## Silicon-doped crystals that contain tellurium: change in volume per atom and distance to the site's neighbours

Here are 12 silicon-doped crystals that contain tellurium, with their change in volume per atom and distance to the site's neighbours as calculated with PBEsol using VASP.

```
crystal	crystal structure	defect	change in volume (%)	mean distance to neighbours (Å)
Sc2Sb2Te5Se	Cm	Si-doped, cell of 30 atoms	6.16	3.26
GaIn2Te3	P-3m1	Si-doped, cell of 24 atoms	-0.31	2.89
GeSb2Te4	R-3m	Si-doped, cell of 28 atoms	-1.49	2.89
SbTe2	CdI2 type	Si-doped, cell of 27 atoms	-1.99	2.83
ScTaGe2Te2	P4mm	Si-doped, cell of 24 atoms	-0.55	2.72
BeTe	zinc blende	Si-doped, cell of 54 atoms	1.74	2.72
AlCuTe2	I-42d	Si-doped, cell of 32 atoms	0.21	2.68
Sc3Te3N	P-62m	Si-doped, cell of 28 atoms	1.75	2.67
Al7Te10	R32	Si-doped, cell of 34 atoms	-0.76	2.66
ZnCu2GeTe4	I-42m	Si-doped, cell of 32 atoms	-0.59	2.57
AlCuTeS	I2_12_12_1	Si-doped, cell of 32 atoms	0.09	2.48
KPTeH2O3	Cm	Si-doped, cell of 32 atoms	1.41	1.65
```

In this table, change in volume per atom and distance to the site's neighbours show no clear relation to each other. Looking at distance to the site's neighbours alone, Si-doped Sc2Sb2Te5Se leads with 3.26 Å, and Si-doped KPTeH2O3 trails with 1.65 Å.